## Table of density of states near the Fermi level, distance to the site's neighbours and change in volume per atom for point defects in crystals that contain molybdenum

Calculated quantities: density of states near the Fermi level, distance to the site's neighbours and change in volume per atom. Set: 10 point defects in crystals that contain molybdenum. Method: PBEsol. Program: SIESTA 5.4.2.

\begin{tabular}{lrrrrr}
\hline
crystal & crystal structure & defect & DOS within 0.4 eV of the Fermi level (states/eV per atom) & mean distance to neighbours (Å) & change in volume (\%) \\
\hline
W5Mo & Cmmm & 20\% Ta & 0.450 & 2.773 & 1.6 \\
Mo2Si3Ge & Amm2 & 16.7\% In & 0.268 & 2.747 & 5.7 \\
W4MoN5 & Amm2 & 10\% S & 0.470 & 2.511 & 7.5 \\
W2Mo3N5 & P-6m2 & 20\% P & 0.565 & 2.449 & 7.3 \\
NbCo4Mo & F-43m & 25\% Fe & 1.407 & 2.330 & 1.2 \\
TaMoC2 & P-6m2 & 25\% Nb & 0.490 & 2.261 & 0.1 \\
Ta3Mo3N4 & P4mm & 25\% O & 0.327 & 2.212 & 0.3 \\
TaW2Mo2N5 & P-6m2 & 20\% C & 0.416 & 2.179 & 0.3 \\
Mo2C & Pbcn & 25\% B & 0.545 & 2.142 & 1.1 \\
ZrMoN2 & P-6m2 & 25\% W & 0.411 & 2.107 & 0.0 \\
\hline
\end{tabular}

Of all entries, W4MoN5 with 10% S has the largest change in volume per atom, 7.5 %, and ZrMoN2 with 25% W the smallest, 0.0 %. Crystals with a larger change in volume per atom mostly have a larger distance to the site's neighbours as well. The tendency does not hold for Mo2C with 25% B compared with TaMoC2 with 25% Nb. Although the change in volume per atom of Mo2C with 25% B is larger (1.1 % against 0.1 %), its distance to the site's neighbours, 2.142 Å, is smaller than the 2.261 Å of TaMoC2 with 25% Nb. Another exception occurs for W4MoN5 with 10% S relative to W5Mo with 20% Ta. Change in volume per atom: 7.5 % for W4MoN5 with 10% S, 1.6 % for W5Mo with 20% Ta, so the change in volume per atom of W4MoN5 with 10% S is larger. Distance to the site's neighbours: 2.511 Å for W4MoN5 with 10% S, 2.773 Å for W5Mo with 20% Ta, so the distance to the site's neighbours of W4MoN5 with 10% S is smaller. Of the crystals in the table, 3 contain tantalum. Their mean change in volume per atom is 0.2 %, compared with 3.5 % for the others.